Using VASP 6.6.1 at the PBEsol level, we obtain the minimum direct gap and electron affinity for 7 films that contain lutetium. The table below summarizes them. All structures enter these calculations after a prior relaxation with PBE.

```
crystal	crystal structure	film	minimum direct gap (eV)	electron affinity (eV)
Lu2YN3(010)	Immm	9.6 Å	0.214	3.115
LuYSe2F2(11-20)	R-3m	8.1 Å	2.367	3.104
Lu2Si3N4O3(100)	P-42_1m	3.8 Å	2.499	2.879
Na2LaLuS4(010)	C2/m	10.1 Å	2.052	2.689
Na5La3Lu2O10(110)	–	8 Å, Lu at the surface	2.136	2.283
LuF3(11-20)	P-3m1	7.7 Å	6.770	2.114
LaLuO3(11-20)	P3m1	7.5 Å	3.149	1.336
```

The minimum direct gap spans a range from 0.214 eV for Lu2YN3(010) to 6.770 eV for LuF3(11-20). The electron affinity and the minimum direct gap largely run against each other: where the electron affinity is larger, the minimum direct gap is usually smaller. One exception concerns LuYSe2F2(11-20) and Na2LaLuS4(010): LuYSe2F2(11-20) has the larger electron affinity, 3.104 eV compared with 2.689 eV, but its minimum direct gap, 2.367 eV, is larger than the 2.052 eV of Na2LaLuS4(010).